For this screening we calculated the formation energy and density of 13 crystals that contain carbon using PBE as implemented in VASP 6.6.1, and the results are collected in the table. Unlike the other columns, the mean atomic mass is taken straight from the formula.

| crystal | structure | formation energy (eV/atom) | density (g/cm³) | mean atomic mass (u) |
|---|---|---|---|---|
| CrNiC2O6 | R-3 | -1.277 | 4.00 | 23.07 |
| SnC3O8 | P3m1 | -0.737 | 2.19 | 23.56 |
| TaNb2Si9C12 | P31m | -0.045 | 4.60 | 31.82 |
| TiMo2Si2C5 | R3m | 0.071 | 4.96 | 35.60 |
| NbVSiC | P4/mmm | 0.024 | 5.87 | 45.99 |
| Zr2NbCN2 | P3m1 | -1.335 | 7.33 | 52.56 |
| PbCO3 | Pnma | -1.432 | 6.30 | 53.44 |
| MgNbOs2C4 | P4mm | 0.461 | 9.39 | 68.21 |
| ZrHfCN | P4/mmm | -1.405 | 9.94 | 73.93 |
| TaNbCN | P-6 | -0.713 | 10.44 | 74.97 |
| Ta3Mo3C4 | P3m1 | -0.308 | 11.80 | 87.87 |
| Ta2W4CN5 | P3m1 | -0.378 | 15.48 | 98.28 |
| BaHg2TeC | P3m1 | 0.204 | 8.17 | 135.62 |

- Sorting the table by mean atomic mass shows that the density mostly increases along with it, in the sense that a higher mean atomic mass tends to go with a higher density.
- An exception to this trend shows up with BaHg2TeC and TaNbCN. Although BaHg2TeC has the higher mean atomic mass of the two (135.62 u against 74.97 u), its density is lower, at 8.17 g/cm³ against 10.44 g/cm³.
- For BaHg2TeC the atoms are heavier than for TaNbCN, yet the density is lower. The larger volume per atom explains this: 27.6 Å³ for BaHg2TeC against 11.9 Å³ for TaNbCN.